Computed volume per atom and Fermi velocity for a set of crystals of space group P3m1

We begin with a table of 10 crystals of space group P3m1 and their volume per atom and Fermi velocity. The values come from calculations with r2SCAN, carried out in VASP.

```
crystal   volume per atom (Å³)  mean Fermi velocity (×10⁵ m/s)
CuPdSnBi                  20.8                             9.9
CoCuSnBi                  18.7                             5.2
ZnCuTe2                   26.7                             4.7
GeSnPb2                   35.0                             4.1
V2GeSn                    19.1                             3.7
In2AsN                    21.5                             3.3
WMoC2                     12.5                             3.3
TiTaN2                    12.6                             2.8
AlWN2                     11.1                             2.4
ZnCuO2                    11.6                             2.2
```

- Crystals with a higher Fermi velocity tend to have a larger volume per atom as well.
- CuPdSnBi and GeSnPb2 are one example that goes against this tendency. CuPdSnBi has the higher Fermi velocity (9.9 ×10⁵ m/s against 4.1 ×10⁵ m/s), but its volume per atom is smaller: 20.8 Å³ against 35.0 Å³.
- The same kind of exception appears for CoCuSnBi and In2AsN. Although the Fermi velocity of CoCuSnBi (5.2 ×10⁵ m/s) is higher than that of In2AsN (3.3 ×10⁵ m/s), the volume per atom of CoCuSnBi (18.7 Å³) is smaller than that of In2AsN (21.5 Å³).
- Among the crystals in the table, CuPdSnBi has the highest Fermi velocity (9.9 ×10⁵ m/s), and ZnCuO2 has the lowest Fermi velocity (2.2 ×10⁵ m/s).
- On average, the Fermi velocity is 5.7 ×10⁵ m/s for the 4 crystals that contain tin and 3.1 ×10⁵ m/s for the rest.